The table lists 12 point defects in crystals that contain germanium together with their distance to the site's neighbours and change in volume per atom, as calculated with PBE in GPAW.

```
crystal     crystal structure                                             defect  mean distance to neighbours (Å)  change in volume (%)
Pd4Si3Ge                   Pm    16.7% Sb, −3% biaxial strain in the (010) plane                            2.750                 4.106
Si3Ge4Sn                 Amm2  6.25% Bi, −2.4% biaxial strain in the (010) plane                            2.720                 2.179
ZrTiSi2Ge2                 P2                                           16.7% Hf                            2.852                 0.959
Ge7Sn3                     Cm                                           11.1% Sb                            2.776                 0.819
Si5Ge                    Imm2                         Al-doped, cell of 30 atoms                            2.446                 0.403
Si3Ge5                   P3m1                         Mn-doped, cell of 32 atoms                            2.428                 0.386
SiGe3                      Cm                         Al-doped, cell of 32 atoms                            2.458                 0.174
MoSiGe                   Cmcm                                            8.33% W                            2.681                 0.044
SiGeO4                     C2                                            12.5% N                            1.714                 0.007
GeSn              zinc blende                                           6.25% In                            2.661                -0.133
Si3Ge                    Fmm2                                            8.33% P                            2.398                -0.694
Ge                    diamond                                            6.25% N                            2.207                -6.059
```

The change in volume per atom is largest for Pd4Si3Ge with 16.7% Sb and smallest for Ge with 6.25% N, with values of 4.106 % and -6.059 %. As a rough rule here, the larger the distance to the site's neighbours, the larger the change in volume per atom. The trend does not hold for MoSiGe with 8.33% W compared with Al-doped Si5Ge. With 2.681 Å against 2.446 Å, MoSiGe with 8.33% W has the larger distance to the site's neighbours, but its change in volume per atom of 0.044 % is smaller than that of Al-doped Si5Ge, which is 0.403 %. A further exception is GeSn with 6.25% In compared with Mn-doped Si3Ge5. Although the distance to the site's neighbours of GeSn with 6.25% In is larger (2.661 Å versus 2.428 Å), its change in volume per atom is smaller (-0.133 % versus 0.386 %). For the 9 crystals that contain silicon, the change in volume per atom comes to 0.840 % on average, against -1.791 % for the remaining ones.